## Computed volume per atom and maximum atomic spin moment for crystals of space group Ima2

For 9 crystals of space group Ima2, the table gives the volume per atom and maximum atomic spin moment as calculated with PBE in VASP 6.6.1. The mean atomic mass is not computed but derived from the chemical formula.

```
crystal	volume per atom (Å³)	max. spin moment of an atom (μB)	mean atomic mass (u)
Na2SrV4	26.34	1.11	48.2
NbCrSn	17.93	2.51	87.9
PrMnCo	15.89	2.54	84.9
TiMnGe	14.31	2.20	58.5
TiFeGe	13.76	1.31	58.8
TaNb2Fe3Si3	13.68	1.51	68.7
Ti2Mn3Si3	13.07	1.80	43.1
ZrTi2Co3P3	12.87	0.00	50.7
CoBPC12	7.53	0.61	16.3
```

As a tendency, a higher mean atomic mass is found together with a larger maximum atomic spin moment. Against this tendency, TiMnGe has a larger maximum atomic spin moment than TaNb2Fe3Si3 (2.20 μB and 1.51 μB) and still a lower mean atomic mass (58.5 u and 68.7 u). PrMnCo has the largest maximum atomic spin moment in the table (2.54 μB), and ZrTi2Co3P3 has the smallest maximum atomic spin moment (0.00 μB). Crystals that contain manganese (3 in the table) average 2.18 μB in maximum atomic spin moment, the others 1.18 μB.

Not all of these crystals are necessarily accessible in practice. Some exist only on paper, and the calculations do not settle this.